**Crystals that contain carbon: minimum direct gap and mean nearest-neighbour distance**

For 13 crystals that contain carbon I have put together the minimum direct gap and mean nearest-neighbour distance below. None of these numbers are measured. They come from PBE calculations run in VASP 6.6.1.

\begin{tabular}{lrr}
\hline
crystal & minimum direct gap (eV) & mean nearest-neighbour distance (Å) \\
\hline
Na4GeCS6 (Cm) & 1.40 & 2.23 \\
ZrC (zinc blende) & 0.53 & 2.20 \\
HfC (zinc blende) & 0.29 & 2.18 \\
Al2CS (P3m1) & 2.19 & 2.04 \\
Ga4C3 (R-3m) & 1.01 & 2.03 \\
Si3Pb2C5 (P3m1) & 0.21 & 1.98 \\
SrC2 (C2/c) & 2.62 & 1.76 \\
GeSnC14 (P-42m) & 1.84 & 1.68 \\
SiC4 (R3m) & 2.60 & 1.62 \\
CaCN2 (R-3m) & 4.36 & 1.55 \\
MgHgC2O6 (R-3) & 2.79 & 1.49 \\
ZnCdC2O6 (R-3) & 3.93 & 1.49 \\
SiCO4 (P-6m2) & 5.63 & 1.43 \\
\hline
\end{tabular}

The minimum direct gap and the mean nearest-neighbour distance mostly move in opposite directions here, with a larger minimum direct gap usually meaning a smaller mean nearest-neighbour distance. The tendency does not hold for Na4GeCS6 and Si3Pb2C5. Although Na4GeCS6 has a larger minimum direct gap (1.40 eV against 0.21 eV), its mean nearest-neighbour distance (2.23 Å) is larger than that of Si3Pb2C5 (1.98 Å). The mean nearest-neighbour distance is largest for Na4GeCS6 (2.23 Å) and smallest for SiCO4 (1.43 Å).